Below are basal-plane product of resistivity and mean free path, phonon-limited resistivity at 300 K, c-axis Drude plasma energy and mean nearest-neighbour distance of 11 crystals of two elements. All values come from PBEsol calculations run in the unnamed plane-wave code.

```
crystal  structure  basal-plane product of resistivity and mean free path (×10⁻¹⁶ Ω m²)  resistivity from phonons at 300 K (μΩ cm)  c-axis Drude plasma energy (eV)  mean nearest-neighbour distance (Å)
AuSn2         R-3m                                                                9.578                                         16                             6.71                               2.8020
AuPt2       I4/mmm                                                                5.864                                         10                             5.78                               2.7692
AgPt          R-3m                                                                7.402                                          4                             5.47                               2.7665
NbMo        P4/mmm                                                                6.730                                          6                             6.74                               2.7544
TaMo2    CdI2 type                                                                7.719                                          4                             7.93                               2.7338
TaRe        P4/nmm                                                                9.217                                         21                             4.36                               2.7243
Ti2Al     P6_3/mmc                                                               13.567                                         54                             3.80                               2.6493
Li3Ga2        R-3m                                                               14.036                                         12                             5.21                               2.6375
Nb2P3        P-6m2                                                               21.480                                         49                             3.16                               2.3576
Zr2C     CdI2 type                                                               14.928                                         25                             2.19                               2.2811
NbN          P-62m                                                               30.131                                         16                             3.11                               2.0751
```

In most cases a higher c-axis Drude plasma energy comes with a lower phonon-limited resistivity at 300 K. Not every pair follows this. For AuSn2 the c-axis Drude plasma energy is 6.71 eV, for AgPt it is 5.47 eV, yet the phonon-limited resistivity at 300 K of AuSn2, at 16 μΩ cm, is higher than the 4 μΩ cm of AgPt. The c-axis Drude plasma energy of Nb2P3 is 3.16 eV, that of NbN is 3.11 eV, nearly the same. The phonon-limited resistivity at 300 K is 49 μΩ cm for Nb2P3 but 16 μΩ cm for NbN.